# Maximum zone-centre phonon frequency without LO shift and longitudinal speed of sound of crystals that contain molybdenum

Calculations with PBEsol in the unnamed plane-wave code supplied the maximum zone-centre phonon frequency without LO shift and longitudinal speed of sound shown for the 10 crystals that contain molybdenum in this table. Unlike the other columns, the mean atomic mass comes from the formula alone and not from the calculations.

\begin{tabular}{lrrr}
\hline
crystal & mean atomic mass (u) & max. phonon at Γ, no LO shift (cm⁻¹) & longitudinal speed of sound (km/s) \\
\hline
MoPb2 (P6\_222) & 170 & 155.9 & 3.6 \\
CuIrWMo (Pmm2) & 134 & 243.7 & 5.4 \\
Ti2MoSi4Ge2 (C222) & 50 & 406.1 & 7.6 \\
Ti3Mo3Si4 (Amm2) & 54 & 476.9 & 7.5 \\
ZrHfMo2N4 (P2/m) & 65 & 603.0 & 7.6 \\
TiMo3N4 (P-6m2) & 49 & 637.2 & 8.9 \\
TaMoN2 (P6\_3/mmc) & 76 & 638.4 & 7.6 \\
TiMoN (Imma) & 53 & 638.7 & 7.2 \\
Zr2Mo2SiC3 (P6\_3mc) & 55 & 648.6 & 7.7 \\
Nb2Mo2CN3 (P3m1) & 54 & 697.5 & 8.7 \\
\hline
\end{tabular}

Crystals with a higher longitudinal speed of sound tend to have a higher maximum zone-centre phonon frequency without LO shift as well, though the trend is not strict. Not every pair follows it, however. For Ti2MoSi4Ge2 the longitudinal speed of sound is 7.6 km/s and for TiMoN it is 7.2 km/s, so Ti2MoSi4Ge2 has the higher longitudinal speed of sound, but its maximum zone-centre phonon frequency without LO shift of 406.1 cm⁻¹ is lower than the 638.7 cm⁻¹ found for TiMoN. The same pattern is broken again by TiMo3N4 and Zr2Mo2SiC3. Here TiMo3N4 shows the higher longitudinal speed of sound (8.9 km/s, while Zr2Mo2SiC3 has 7.7 km/s), and still the maximum zone-centre phonon frequency without LO shift of TiMo3N4, 637.2 cm⁻¹, is lower than the 648.6 cm⁻¹ of Zr2Mo2SiC3. The longitudinal speed of sound ranges from 3.6 km/s for MoPb2 to 8.9 km/s for TiMo3N4. A near match in longitudinal speed of sound (7.6 km/s for Ti2MoSi4Ge2, 7.7 km/s for Zr2Mo2SiC3) does not carry over to the maximum zone-centre phonon frequency without LO shift, which is 406.1 cm⁻¹ for Ti2MoSi4Ge2 and 648.6 cm⁻¹ for Zr2Mo2SiC3. A mean longitudinal speed of sound of 8.0 km/s is found for the 5 crystals that contain nitrogen, compared with 6.4 km/s for all other entries.